We ran MACE-MPA-0 calculations in MACE on 11 crystals of space group P6_3mc and collected their mean nearest-neighbour distance and density in the table below. The mean atomic mass is not a calculated result. It follows directly from the formula.

```
crystal     mean atomic mass (u)  mean nearest-neighbour distance (Å)  density (g/cm³)
LaAuPb                    181.03                               3.0104            10.90
NdCuSn                    108.83                               2.8396             7.68
TaCuS2                     77.15                               2.3130             7.76
BaGeO3                     51.59                               2.1045             5.73
Ti2Cr2AlN3                 33.59                               2.1000             5.35
MoC                        53.98                               2.0162             7.58
CrN                        33.00                               2.0117             6.67
ScAl2N3                    23.49                               1.9377             3.28
CdHBrO                     52.33                               1.7870             5.00
Mg2SiO4                    20.10                               1.7157             3.03
ZrSiO4                     30.55                               1.6928             2.10
```

If you sort by mean nearest-neighbour distance, you will see the density climb along with it for most of the crystals, though not for every one. For BaGeO3 and MoC the rule breaks down. The mean nearest-neighbour distance is 2.1045 Å for BaGeO3 and 2.0162 Å for MoC, while the density is 5.73 g/cm³ for BaGeO3 and 7.58 g/cm³ for MoC, so the density of BaGeO3 is lower. The 4 crystals that contain oxygen have a mean density of 3.96 g/cm³. The others average 7.03 g/cm³.